Crystals of space group R3c: lattice parameter c, effective hole mass, elastic constant C44 and Debye temperature

For each of 9 crystals of space group R3c, the table gives lattice parameter c, effective hole mass, elastic constant C44 and Debye temperature. These are r2SCAN results obtained with the unnamed code.

| crystal | c (Å) | hole mass (mₑ) | C44 (GPa) | elastic Debye temperature (K) |
|---|---|---|---|---|
| CdSnO3 | 14.030 | 2.173 | 80 | 469 |
| GaInO3 | 13.799 | 1.529 | 71 | 510 |
| AlGaO3 | 13.186 | 1.497 | 116 | 794 |
| MgSiO3 | 12.423 | 1.792 | 145 | 1016 |
| AlInO3 | 13.333 | 2.753 | 98 | 639 |
| LuGaO3 | 13.589 | 4.302 | 72 | 438 |
| ZrCdO3 | 14.519 | 2.398 | 74 | 473 |
| ZnSnO3 | 14.020 | 2.251 | 79 | 521 |
| LiNbO3 | 13.886 | 1.922 | 59 | 572 |

The table shows a tendency toward a smaller lattice parameter c in crystals with a higher Debye temperature. ZnSnO3 and LuGaO3 depart from this. The Debye temperature of ZnSnO3 is higher (521 K against 438 K), but its lattice parameter c is larger (14.020 Å against 13.589 Å).